**Computed ionisation energy and minimum direct gap of films that contain phosphorus**

We look at 13 films that contain phosphorus in this table. The ionisation energy and minimum direct gap were calculated with HSE06, using VASP 6.6.1. The geometry of each crystal was relaxed earlier, using PBEsol.

```
crystal          crystal structure                    film  ionisation energy (eV)  minimum direct gap (eV)
Li3P(10-10)               P6_3/mmc                   7.3 Å                     4.0                     0.99
Ga2SbP(110)                      –  8 Å, Sb at the surface                     4.4                     1.06
Al6Sb3As2P(010)                 Cm                  18.7 Å                     5.2                     1.61
Al3GaSb3P(010)                  Cm                   8.5 Å                     5.4                     1.76
Ga4AsPN2(11-20)                  –   7 Å, P at the surface                     5.5                     1.35
InP(10-10)                wurtzite                   7.2 Å                     5.6                     1.92
Al4SbAs2P(010)                  Cm                   8.1 Å                     5.7                     1.96
Al2PN(11-20)                   R3m                   6.9 Å                     5.7                     2.22
Al6As5P(010)                    Cm                  12.0 Å                     5.9                     2.20
Al2AsP(11-20)                  R3m                  11.8 Å                     6.0                     2.19
Al2SbP(11-20)                  R3m                   4.1 Å                     6.0                     2.61
BP(110)                zinc blende                   9.6 Å                     6.1                     2.35
AlP(11-20)                wurtzite                   9.7 Å                     6.3                     2.66
```

AlP(11-20) has the highest ionisation energy in the table, at 6.3 eV. Li3P(10-10) has the lowest ionisation energy, at 4.0 eV. In most cases a larger minimum direct gap goes with a higher ionisation energy. Al2PN(11-20) and Al2AsP(11-20) break the pattern. Al2PN(11-20) has the larger minimum direct gap, at 2.22 eV against 2.19 eV. Its ionisation energy, 5.7 eV, is lower than the 6.0 eV of Al2AsP(11-20). Among the crystals that contain aluminium, 8 in all, the mean ionisation energy is 5.8 eV. Among the others it is 5.1 eV.